# A comparison of mean nearest-neighbour distance and density across crystals that contain arsenic

This section turns to 18 crystals that contain arsenic, whose mean nearest-neighbour distance and density were computed with PBEsol as implemented in GPAW and are listed in the table that follows. Whereas the other quantities were calculated, the mean atomic mass is obtained directly from the formula of each crystal.

| crystal | structure | mean atomic mass (u) | mean nearest-neighbour distance (Å) | density (g/cm³) |
|---|---|---|---|---|
| Mg3AsP | Cmme | 35.76 | 2.6048 | 2.66 |
| K4Mg4SbAs3 | I4mm | 50.01 | 2.9764 | 3.01 |
| Na6Mn2AsPC2O14 | Pm | 23.14 | 1.7254 | 3.13 |
| K5AuAs2 | P6_3/mmc | 67.79 | 2.9847 | 3.36 |
| ScAs2S4I | P4/mmm | 56.24 | 2.5149 | 3.49 |
| CaAs | P-62m | 57.50 | 2.7708 | 3.72 |
| BaMgAsCl | P4/nmm | 68.00 | 2.6874 | 3.93 |
| KAs4IO6 | P6/mmm | 46.81 | 2.0851 | 4.20 |
| NaAsSe2 | R3m | 63.96 | 2.7704 | 4.65 |
| In4AsP3 | P-4m2 | 78.39 | 2.5581 | 5.01 |
| K2AuAs | Cmcm | 87.52 | 2.9218 | 5.05 |
| SrGa2As2 | P2_1/c | 75.38 | 2.6233 | 5.27 |
| GaB3As4 | P-43m | 50.23 | 2.1523 | 5.28 |
| Ga2InSbAs2 | I-4m2 | 87.64 | 2.5450 | 5.49 |
| GaIn4Sb2As3 | Cm | 99.73 | 2.6051 | 5.65 |
| LaAs | rock salt | 106.92 | 3.0566 | 6.22 |
| SrPd2AsP | Fmm2 | 81.27 | 2.5865 | 7.36 |
| AuSiAs | half-Heusler | 99.99 | 2.6701 | 8.50 |

The highest density in the table is found for AuSiAs, namely 8.50 g/cm³, and the lowest for Mg3AsP, namely 2.66 g/cm³. In most cases, a crystal whose mean atomic mass is higher than that of another also has the higher density of the two, though some pairs depart from this pattern. The comparison between BaMgAsCl and GaB3As4 does not fit this picture. The mean atomic mass of BaMgAsCl is 68.00 u, higher than the 50.23 u of GaB3As4, but the density of BaMgAsCl is lower, at 3.93 g/cm³ compared with 5.28 g/cm³. Since density is the mean atomic mass divided by the volume per atom, the larger room taken by each atom in BaMgAsCl, 28.7 Å³ against 15.8 Å³ for GaB3As4, makes it the less dense of the two despite its heavier atoms. Likewise, K5AuAs2 has a higher mean atomic mass than KAs4IO6, with 67.79 u as opposed to 46.81 u, but its density is lower: 3.36 g/cm³ for K5AuAs2 and 4.20 g/cm³ for KAs4IO6. The lower density of K5AuAs2 compared with KAs4IO6, despite its heavier atoms, follows from the volume per atom, which is 33.5 Å³ for K5AuAs2 and only 18.5 Å³ for KAs4IO6. Although the mean atomic mass of GaIn4Sb2As3 (99.73 u) is almost identical to that of AuSiAs (99.99 u), the two differ markedly in density, with 5.65 g/cm³ against 8.50 g/cm³. Averaging the density separately gives 3.20 g/cm³ for the 3 crystals that contain magnesium and 5.09 g/cm³ for the rest of the table.

Whether all of these crystals can be prepared is not something these calculations reveal, and several of them exist so far only on paper.